## Films that contain tellurium, band gap and electron affinity

For 7 films that contain tellurium, band gap and electron affinity were calculated with PBEsol in VASP, and the table gives the results.

```
crystal            crystal structure                    film  band gap (eV)  electron affinity (eV)
Hf3Sn3Te2S10(110)                  –  8 Å, Te at the surface           0.31                    5.30
GeSnTeSe(010)                     Cm                   6.3 Å           0.46                    4.17
AgInTe2(110)                   I-42d                   9.1 Å           1.05                    4.09
Cd2TeSe(11-20)                   R3m                  11.1 Å           1.15                    4.26
Cd5Te4Se(100)                  I-4m2                   6.8 Å           1.30                    3.96
Pb2TeS(11-20)                   R-3m                   4.4 Å           1.48                    3.36
BaAl2Te4(100)                   I422                   8.5 Å           2.06                    3.44
```

Crystals with a larger electron affinity mostly have a smaller band gap. The tendency fails for Cd2TeSe(11-20) and GeSnTeSe(010): electron affinity 4.26 eV against 4.17 eV, band gap 1.15 eV against 0.46 eV. The crystal with the larger electron affinity, Cd2TeSe(11-20), has the larger band gap. BaAl2Te4(100) has the largest band gap in the table, 2.06 eV. The smallest belongs to Hf3Sn3Te2S10(110), with 0.31 eV.